### Screening of crystals that contain oxygen: band gaps

Calculations with LDA in FLEUR MaX-R8.1 provided the band gaps of 15 crystals that contain oxygen, which are presented in the following table. The crystal structures used in these calculations had previously been relaxed with r2SCAN. The mean atomic mass is determined by the formula of each crystal and is therefore independent of the calculations.

```json
[
  {"crystal": "TiRuBi2O6", "structure": "C2/m", "mean atomic mass (u)": 66.3, "band gap (eV)": 0.0},
  {"crystal": "SrHfO3", "structure": "I4/mcm", "mean atomic mass (u)": 62.8, "band gap (eV)": 4.0},
  {"crystal": "CoNiO2", "structure": "R-3m", "mean atomic mass (u)": 37.4, "band gap (eV)": 0.0},
  {"crystal": "ScInO3", "structure": "P3m1", "mean atomic mass (u)": 41.6, "band gap (eV)": 2.1},
  {"crystal": "GaCuSiSnO6", "structure": "R3", "mean atomic mass (u)": 37.6, "band gap (eV)": 0.0},
  {"crystal": "Ca3GeO", "structure": "Pm-3m", "mean atomic mass (u)": 41.8, "band gap (eV)": 0.0},
  {"crystal": "MgZnO2", "structure": "Pmmn", "mean atomic mass (u)": 30.4, "band gap (eV)": 2.4},
  {"crystal": "SiGeSn2O8", "structure": "Immm", "mean atomic mass (u)": 38.8, "band gap (eV)": 1.5},
  {"crystal": "ZnInNO", "structure": "Pmc2_1", "mean atomic mass (u)": 52.6, "band gap (eV)": 0.1},
  {"crystal": "Hf3TiO8", "structure": "C222", "mean atomic mass (u)": 59.3, "band gap (eV)": 3.0},
  {"crystal": "MgCdO2", "structure": "R-3m", "mean atomic mass (u)": 42.2, "band gap (eV)": 1.4},
  {"crystal": "HfTi2TaO8", "structure": "C2/m", "mean atomic mass (u)": 48.6, "band gap (eV)": 0.0},
  {"crystal": "Hf3NbO8", "structure": "P-4m2", "mean atomic mass (u)": 63.0, "band gap (eV)": 0.0},
  {"crystal": "Ca6GeO8", "structure": "Fm-3m", "mean atomic mass (u)": 29.4, "band gap (eV)": 2.6},
  {"crystal": "Sr2ZrTiO6", "structure": "P4/mmm", "mean atomic mass (u)": 41.0, "band gap (eV)": 2.3}
]
```

No consistent tendency in the band gap can be read from the mean atomic mass for this set of crystals. For ScInO3 the mean atomic mass is 41.6 u, for Ca3GeO it is 41.8 u, practically the same. Their band gap, however, is 2.1 eV and 0.0 eV respectively. With LDA, calculated band gaps tend to fall below the measured values. Calculations of this type leave open whether all of these crystals can be made. Several of them exist only on paper.